The calculations cover 9 crystals of four elements. They were run with PBEsol in VASP. The table collects the resulting Poisson's ratio, shear modulus, bulk modulus and transverse speed of sound.

```
crystal      structure  Poisson's ratio  shear modulus (GPa)  bulk modulus (GPa)  transverse speed of sound (km/s)
TaNbP2O10         P4mm           0.2800                 67.3              130.48                              3.70
K2Mg2SbP          Imma           0.2329                 16.3               25.10                              2.44
Zn3HgTe2Se2       Pmm2           0.3231                 21.6               53.80                              1.85
Li3NbTe2S2        Cmm2           0.2844                  5.3               10.50                              1.34
SrSn2PbO6         Pmm2           0.2703                 78.4              144.58                              3.20
Sc3Al3InN7        I4mm           0.2098                152.5              211.90                              5.57
NbVBi2O8         I-4m2           0.3721                 34.1              122.11                              2.31
MgZr2P3Cl       P4/mmm           0.2746                 50.7               95.49                              3.57
GaBAsP             R3m           0.2087                 74.3              102.71                              4.01
```

Crystals with a higher Poisson's ratio mostly have a lower transverse speed of sound. This is a tendency, not a strict rule. One exception is TaNbP2O10 against K2Mg2SbP. TaNbP2O10 has the higher Poisson's ratio (0.2800 against 0.2329). Yet its transverse speed of sound is higher: 3.70 km/s against 2.44 km/s.

Compare TaNbP2O10 with Li3NbTe2S2. The Poisson's ratio is almost equal, 0.2800 against 0.2844. The transverse speed of sound, however, is 3.70 km/s against 1.34 km/s. Consider the 3 crystals that contain niobium. Their Poisson's ratio averages 0.3122. For all other crystals, the average is 0.2532.